I ran LDA calculations in GPAW for 10 crystals that contain germanium, and the table collects the resulting densities of states near the Fermi level. For the structures themselves, a relaxation with PBE was done first, and these calculations start from it. The mean atomic mass is listed for reference. It is fixed by the formula rather than computed.

```
crystal     structure  mean atomic mass (u)  DOS within 0.2 eV of the Fermi level (states/eV per atom)
Co4GePb         P-6m2                    86                                                        1.7
CoMoGe          P-62m                    76                                                        1.4
BaHfGe         P4/nmm                   129                                                        1.3
CsLaAl2Ge2       Pmm2                    79                                                        0.6
RbLaAl2Ge2       Pmm2                    71                                                        0.5
KLaAl2Ge2        Pmm2                    63                                                        0.4
Ni2SiGe          P2_1                    55                                                        0.4
NaLaAl2Ge2       Pmm2                    60                                                        0.4
Zr4AlGeC2       P-6m2                    61                                                        0.4
Si3Ge4Sn         P3m1                    62                                                        0.1
```

If you compare densities of states near the Fermi level and mean atomic masses, the crystals with the higher densities of states near the Fermi level mostly also have the higher mean atomic masses. Ni2SiGe goes against this. Its density of states near the Fermi level is higher than that of Si3Ge4Sn (0.4 states/eV per atom against 0.1 states/eV per atom), yet its mean atomic mass is lower (55 u against 62 u). At the top end of the density of states near the Fermi level column sits Co4GePb with 1.7 states/eV per atom. At the bottom end sits Si3Ge4Sn with 0.1 states/eV per atom.